## Comparing crystals of the CsCl type by lattice parameter a, Fermi velocity and density

For 9 crystals of the CsCl type, the table gives the lattice parameter a, Fermi velocity and density as calculated with SCAN. The calculations were run in VASP 6.6.1.

| crystal | a (Å) | mean Fermi velocity (×10⁵ m/s) | density (g/cm³) |
|---|---|---|---|
| ScAg | 3.3931 | 5.79 | 6.50 |
| NiSi | 2.7888 | 7.08 | 6.64 |
| YRh | 3.4072 | 5.25 | 8.05 |
| TiRu | 3.0631 | 6.67 | 8.61 |
| NiGe | 2.9186 | 7.26 | 8.77 |
| NiSn | 3.1505 | 6.18 | 9.42 |
| LuZn | 3.4329 | 4.99 | 9.87 |
| GaRu | 2.9825 | 5.24 | 10.69 |
| TaPd | 3.1930 | 4.15 | 14.66 |

The lattice parameter a ranges from 2.7888 Å for NiSi to 3.4329 Å for LuZn. Across most of the table, the crystals with a higher Fermi velocity are the ones with a smaller lattice parameter a. This does not hold for ScAg and GaRu. Although ScAg has the higher Fermi velocity of the two (5.79 ×10⁵ m/s against 5.24 ×10⁵ m/s), its lattice parameter a is larger, at 3.3931 Å against 2.9825 Å.